### Mean nearest-neighbour distance and work function of films with (001) faces

Let me start with what is in the table: 11 films with (001) faces and their mean nearest-neighbour distance and work function, each value from an unnamed-code calculation with r2SCAN.

| crystal | crystal structure | film | mean nearest-neighbour distance (Å) | work function (eV) |
|---|---|---|---|---|
| Ir(001) | fcc | 11.5 Å | 2.669 | 5.6 |
| Pd(001) | fcc | 17.6 Å | 2.754 | 5.1 |
| NiSi(001) | P2_13 | 11.2 Å | 2.307 | 4.8 |
| TiC(001) | rock salt | 17.2 Å | 2.129 | 4.6 |
| AlCo(001) | P2_13 | 9.2 Å | 2.363 | 4.5 |
| AuSnSb(001) | P2_13 | 13.3 Å | 2.690 | 4.4 |
| ZrAlCu(001) | – | 11 Å, Al at the surface | 2.672 | 4.1 |
| TiSe(001) | Pnma | 12.5 Å | 2.539 | 4.0 |
| YP(001) | rock salt | 8.4 Å | 2.797 | 3.9 |
| HfNbO4(001) | I4_1/a | 5.2 Å | 1.948 | 3.7 |
| Ca2InN(001) | Cmcm | 10.0 Å | 2.491 | 3.3 |

There is no obvious connection in this table between the mean nearest-neighbour distance of a crystal and its work function. Nothing in the table has a work function above that of Ir(001), 5.6 eV, or below that of Ca2InN(001), 3.3 eV. A pair worth pointing out is Ir(001) and ZrAlCu(001), whose mean nearest-neighbour distance is nearly equal at 2.669 Å and 2.672 Å while their work function clearly isn't, at 5.6 eV and 4.1 eV.